## Degree of spin polarisation near the Fermi level, density of states near the Fermi level and maximum atomic spin moment for crystals of three elements

The following 10 crystals of three elements are listed with their degree of spin polarisation near the Fermi level, density of states near the Fermi level and maximum atomic spin moment, as calculated in Quantum ESPRESSO 7.5 with WC. Geometry relaxation was done separately, with PBEsol. The column of mean atomic mass follows directly from each formula.

```json
[
  {"crystal": "ScFeO3", "structure": "R3c", "degree of spin polarisation (%)": 48.5, "mean atomic mass (u)": 30, "DOS within 0.2 eV of the Fermi level (states/eV per atom)": 0.7, "max. spin moment of an atom (μB)": 2.0},
  {"crystal": "Sc3FeC4", "structure": "Immm", "degree of spin polarisation (%)": 4.2, "mean atomic mass (u)": 30, "DOS within 0.2 eV of the Fermi level (states/eV per atom)": 0.4, "max. spin moment of an atom (μB)": 0.6},
  {"crystal": "Ti3MnS6", "structure": "R-3", "degree of spin polarisation (%)": 22.5, "mean atomic mass (u)": 39, "DOS within 0.2 eV of the Fermi level (states/eV per atom)": 0.4, "max. spin moment of an atom (μB)": 2.8},
  {"crystal": "MgMn2Co", "structure": "F-43m", "degree of spin polarisation (%)": 20.4, "mean atomic mass (u)": 48, "DOS within 0.2 eV of the Fermi level (states/eV per atom)": 0.7, "max. spin moment of an atom (μB)": 3.2},
  {"crystal": "Sr2RhO4", "structure": "I4/mmm", "degree of spin polarisation (%)": 38.8, "mean atomic mass (u)": 49, "DOS within 0.2 eV of the Fermi level (states/eV per atom)": 0.4, "max. spin moment of an atom (μB)": 0.5},
  {"crystal": "Co3PdB2", "structure": "Fmm2", "degree of spin polarisation (%)": 55.3, "mean atomic mass (u)": 51, "DOS within 0.2 eV of the Fermi level (states/eV per atom)": 1.1, "max. spin moment of an atom (μB)": 0.9},
  {"crystal": "Co2NiCu2", "structure": "Immm", "degree of spin polarisation (%)": 60.9, "mean atomic mass (u)": 61, "DOS within 0.2 eV of the Fermi level (states/eV per atom)": 0.9, "max. spin moment of an atom (μB)": 1.6},
  {"crystal": "TiNbCu3", "structure": "I4mm", "degree of spin polarisation (%)": 1.5, "mean atomic mass (u)": 66, "DOS within 0.2 eV of the Fermi level (states/eV per atom)": 0.6, "max. spin moment of an atom (μB)": 0.1},
  {"crystal": "FeCoPd2", "structure": "Pmmm", "degree of spin polarisation (%)": 70.7, "mean atomic mass (u)": 82, "DOS within 0.2 eV of the Fermi level (states/eV per atom)": 1.0, "max. spin moment of an atom (μB)": 3.0},
  {"crystal": "Ni2PdPt", "structure": "C2/m", "degree of spin polarisation (%)": 70.0, "mean atomic mass (u)": 105, "DOS within 0.2 eV of the Fermi level (states/eV per atom)": 1.5, "max. spin moment of an atom (μB)": 0.8}
]
```

As a tendency, degree of spin polarisation near the Fermi level is higher in crystals whose density of states near the Fermi level is higher. One exception: MgMn2Co, with density of states near the Fermi level 0.7 states/eV per atom, has a degree of spin polarisation near the Fermi level of 20.4 %, while Sr2RhO4, with density of states near the Fermi level 0.4 states/eV per atom, has 38.8 %. So MgMn2Co has the higher density of states near the Fermi level but its degree of spin polarisation near the Fermi level is lower.

The 3 crystals that contain palladium have a mean degree of spin polarisation near the Fermi level of 65.3 %, the others one of 28.1 %. Degree of spin polarisation near the Fermi level ranges from 1.5 % for TiNbCu3 to 70.7 % for FeCoPd2.